# Calculated mean nearest-neighbour distance and surface energy for films that contain copper

The table below gives the mean nearest-neighbour distance and surface energy for 8 films that contain copper. All numbers come from MACE-MPA-0 calculations run in MACE.

```
crystal         crystal structure    film  mean nearest-neighbour distance (Å)  surface energy (J/m²)
Cu3AgO2(0001)                R-3m   9.2 Å                               1.9215                    0.3
Cs2CuAgO2(010)               C2/m   5.9 Å                               2.1959                    0.1
Al3NiCu(11-20)               P3m1   8.1 Å                               2.4319                    1.3
AlCo2Cu(001)                 C2/c   4.1 Å                               2.4334                    1.6
AlCoCuW(110)                 P4mm   7.9 Å                               2.4485                    2.1
Al5Cu3Rh2(010)                 Cm   6.1 Å                               2.4609                    1.4
NiCu6(100)                   C2/m  12.4 Å                               2.5103                    1.5
Cu2Pt(11-20)                P-3m1   6.7 Å                               2.5174                    1.7
```

The surface energy and the mean nearest-neighbour distance seem to rise together. There may be exceptions to this. Comparing AlCo2Cu(001) and Al5Cu3Rh2(010) shows an exception. The surface energy is higher for AlCo2Cu(001) (1.6 J/m²) than for Al5Cu3Rh2(010) (1.4 J/m²). The mean nearest-neighbour distance, however, is smaller for AlCo2Cu(001) (2.4334 Å) than for Al5Cu3Rh2(010) (2.4609 Å). Another case is AlCoCuW(110) compared with NiCu6(100). Here AlCoCuW(110) has 2.1 J/m² for the surface energy and NiCu6(100) has 1.5 J/m². For the mean nearest-neighbour distance, the value of AlCoCuW(110) is 2.4485 Å and that of NiCu6(100) is 2.5103 Å. This means that AlCoCuW(110) has the higher surface energy but a smaller mean nearest-neighbour distance. The highest surface energy in the table belongs to AlCoCuW(110) (2.1 J/m²). The lowest surface energy belongs to Cs2CuAgO2(010) (0.1 J/m²). A mean surface energy of 1.6 J/m² is found for the 4 crystals that contain aluminium. The remaining crystals give a mean of 0.9 J/m².